## Mean nearest-neighbour distance and formation energy of crystals that contain gallium: Calculated Values

Calculated with PET-OMat-S in UPET, the mean nearest-neighbour distance and formation energy of 12 crystals that contain gallium are collected in the table below.

| crystal | structure | mean nearest-neighbour distance (Å) | formation energy (eV/atom) |
|---|---|---|---|
| SrGa2Te4 | Cccm | 2.78 | −0.7508 |
| GaInAs2 | Pmc2_1 | 2.54 | −0.2679 |
| GaB3P4 | Amm2 | 2.03 | −0.2017 |
| Al2Ga2Sb3As | Cm | 2.59 | −0.2005 |
| Mn3GaC | Pm-3m | 2.06 | −0.1826 |
| GaCuPt | half-Heusler | 2.51 | −0.1291 |
| AlGaBiP | Ima2 | 2.50 | −0.1045 |
| GaSbTe2S | Imm2 | 2.87 | −0.0490 |
| Ga5Sb4N | Imm2 | 2.41 | −0.0264 |
| GaP | rock salt | 2.58 | −0.0107 |
| GaIn7Sb7N | Cm | 2.65 | −0.0056 |
| Li4GaBSb2 | R-3m | 2.71 | 0.0044 |

The formation energy ranges from −0.7508 eV/atom for SrGa2Te4 to 0.0044 eV/atom for Li4GaBSb2. Sorting by the mean nearest-neighbour distance leaves the formation energy without a clear pattern. A mean formation energy of −0.0554 eV/atom holds for the 5 crystals that contain antimony. The remaining ones average −0.2353 eV/atom.